Here I collect 9 crystals with the rock-salt structure together with their lattice parameter a and minimum direct gap. All values come from my own rev-vdW-DF2 calculations in Quantum ESPRESSO 7.5.

\begin{tabular}{lrr}
\hline
crystal & a (Å) & minimum direct gap (eV) \\
\hline
GeTe & 5.98 & 0.31 \\
PbSe & 6.17 & 0.35 \\
PbTe & 6.52 & 0.80 \\
NaI & 6.45 & 3.61 \\
NaBr & 5.96 & 4.09 \\
NaCl & 5.63 & 5.01 \\
BN & 3.51 & 5.90 \\
NaF & 4.67 & 6.11 \\
LiCl & 5.11 & 6.37 \\
\hline
\end{tabular}

If we sort the table by lattice parameter a, BN comes at one end with 3.51 Å and PbTe at the other with 6.52 Å. As a rough rule, the larger the minimum direct gap, the smaller the lattice parameter a, with some exceptions. Not every pair fits. For PbTe and GeTe the minimum direct gap is 0.80 eV and 0.31 eV, the lattice parameter a 6.52 Å and 5.98 Å, so PbTe has the larger lattice parameter a in spite of its larger minimum direct gap. Likewise, LiCl has a larger minimum direct gap than BN, at 6.37 eV compared with 5.90 eV, while its lattice parameter a, 5.11 Å, is larger than that of BN, which is 3.51 Å. Consider NaF 4.67 Å, NaCl 5.63 Å, NaBr 5.96 Å, NaI 6.45 Å. Each step replaces an element by the next one down the same group, and each step raises the lattice parameter a.